Density of states near the Fermi level, mean nearest-neighbour distance and formation energy of crystals of space group C2/m

Below are 9 crystals of space group C2/m. The columns give their density of states near the Fermi level, mean nearest-neighbour distance and formation energy. These values come from PBE+D3(BJ) calculations in VASP. The mean atomic mass does not come from the calculations. The formula fixes it.

```
crystal,DOS within 0.2 eV of the Fermi level (states/eV per atom),mean atomic mass (u),mean nearest-neighbour distance (Å),formation energy (eV/atom)
ZrTiPTe2,0.454,85.1,2.642,-1.032
ZrHfTe2Se2,0.194,113.8,2.736,-1.076
TaTe2,0.355,145.4,2.739,-0.362
Ta2PbS6,0.240,84.6,2.521,-0.868
InSbTe3,0.329,123.9,2.975,-0.185
ZnCu2Cl6,0.558,45.0,2.314,-0.723
PdBi2,0.372,174.8,2.848,-0.254
Ta2SnS6,0.219,74.8,2.502,-0.875
TaNb2Se6,0.443,93.4,2.574,-0.826
```

The mean nearest-neighbour distance ranges from 2.314 Å to 2.975 Å. The low end is ZnCu2Cl6. The high end is InSbTe3. Crystals with a higher mean atomic mass mostly have a larger mean nearest-neighbour distance as well. This is a tendency, not a strict rule. Compare TaTe2 with InSbTe3. The mean atomic mass is higher for TaTe2, at 145.4 u against 123.9 u. The mean nearest-neighbour distance of TaTe2, 2.739 Å, is nevertheless smaller than that of InSbTe3, 2.975 Å.